Below, the transverse speed of sound and minimum optical phonon frequency of 11 crystals of space group P4/mmm are shown. These values were obtained from PET-MAD-S 1.6 calculations in UPET 0.3.1.

| crystal | transverse speed of sound (km/s) | min. optical phonon at Γ (cm⁻¹) |
|---|---|---|
| GeSnTeS | 2.32 | -172 |
| ZnSnSeS | 2.28 | -121 |
| CsHg4As3 | 1.07 | -34 |
| Al5RuW2 | 3.06 | 48 |
| BaSrCl4 | 2.02 | 73 |
| Ta3Nb | 1.42 | 86 |
| Ti3Zn2W | 2.36 | 105 |
| NbIrRu2 | 3.06 | 120 |
| VZn6Mo | 3.07 | 127 |
| TiMo3 | 2.95 | 145 |
| ZrHfN2 | 3.53 | 147 |

The transverse speed of sound and the minimum optical phonon frequency tend to rise together. A higher transverse speed of sound is mostly found with a higher minimum optical phonon frequency. GeSnTeS is an exception. Its transverse speed of sound is higher than that of Ta3Nb (2.32 km/s against 1.42 km/s). Yet its minimum optical phonon frequency, -172 cm⁻¹, is lower than that of Ta3Nb, 86 cm⁻¹. Nearly equal transverse speed of sound does not mean equal minimum optical phonon frequency here. GeSnTeS has 2.32 km/s and -172 cm⁻¹. Ti3Zn2W has 2.36 km/s and 105 cm⁻¹.

Some phonon frequencies in the table are listed as negative. These are imaginary frequencies, and they show that the structure is unstable in this form.